# Computed elastic constant C44, volume per atom, Young's modulus and elastic constant C13 for crystals that contain phosphorus

The table below lists the elastic constant C44, volume per atom, Young's modulus and elastic constant C13 of 13 crystals that contain phosphorus. I calculated all values with PBEsol in CP2K 2026.2.

| crystal | C44 (GPa) | volume per atom (Å³) | Young's modulus (GPa) | C13 (GPa) |
|---|---|---|---|---|
| Ta2PC (P6_3/mmc) | 221 | 13.236 | 400.57 | 194.8 |
| AgPN2 (I-42d) | 104 | 10.970 | 217.22 | 163.7 |
| GaB2PN2 (I-4m2) | 164 | 9.638 | 367.47 | 132.3 |
| Hf2P2S (P-3m1) | 50 | 18.408 | 92.21 | 55.2 |
| In2AsP (P-4m2) | 38 | 27.307 | 73.67 | 47.1 |
| Al2AsP (R3m) | 37 | 22.104 | 106.71 | 39.3 |
| AlIn2AsP2 (P3m1) | 28 | 24.959 | 84.14 | 37.5 |
| GeSnPCl (R3m) | 33 | 23.471 | 61.59 | 34.9 |
| Al2SbP (R3m) | 30 | 25.127 | 88.47 | 33.2 |
| AlInSbP (P3m1) | 21 | 27.625 | 63.95 | 31.0 |
| Al2BiP (R3m) | 26 | 26.280 | 73.30 | 29.1 |
| BP (wurtzite) | 134 | 11.599 | 370.82 | 25.1 |
| SrSnPCl (R3m) | 12 | 29.027 | 36.16 | 13.9 |

I find the highest elastic constant C44 for Ta2PC (221 GPa) and the lowest for SrSnPCl (12 GPa). In most cases, the crystal with the higher Young's modulus also has the higher elastic constant C44. Not every pair follows this. For AlIn2AsP2 the Young's modulus is 84.14 GPa and for GeSnPCl it is 61.59 GPa, so AlIn2AsP2 has the higher Young's modulus, yet the elastic constant C44 of AlIn2AsP2, 28 GPa, is lower than that of GeSnPCl, 33 GPa. In the series Al2AsP 37 GPa, Al2SbP 30 GPa, Al2BiP 26 GPa, one element moves down its group and the elastic constant C44 decreases every time.